# Calculated Debye temperature, Poisson's ratio and formation energy for crystals of space group Pm-3m

This table collects calculated Debye temperature, Poisson's ratio and formation energy for 7 crystals of space group Pm-3m. The method throughout is LDA, and the program is SIESTA 5.4.2.

```
crystal   elastic Debye temperature (K)  Poisson's ratio  formation energy (eV/atom)
BaMg3O4                             557             0.26                     -2.4320
Mg8Si3Ge                            546             0.18                     -0.1946
Mg8SiGe3                            485             0.18                     -0.2706
Na4H3Cl                             447             0.21                     -0.7250
Sr3PbS4                             303             0.26                     -2.0329
Na4H3I                              300             0.23                     -0.4557
SrPb3S4                             255             0.27                     -1.1517
```

- Broadly, the Poisson's ratio moves against the formation energy: a higher formation energy mostly goes with a lower Poisson's ratio.
- One exception is SrPb3S4. Its formation energy is higher than that of BaMg3O4 (-1.1517 eV/atom against -2.4320 eV/atom), yet its Poisson's ratio is higher (0.27 against 0.26).
- Among these crystals the formation energy is highest for Mg8Si3Ge and lowest for BaMg3O4, with values of -0.1946 eV/atom and -2.4320 eV/atom.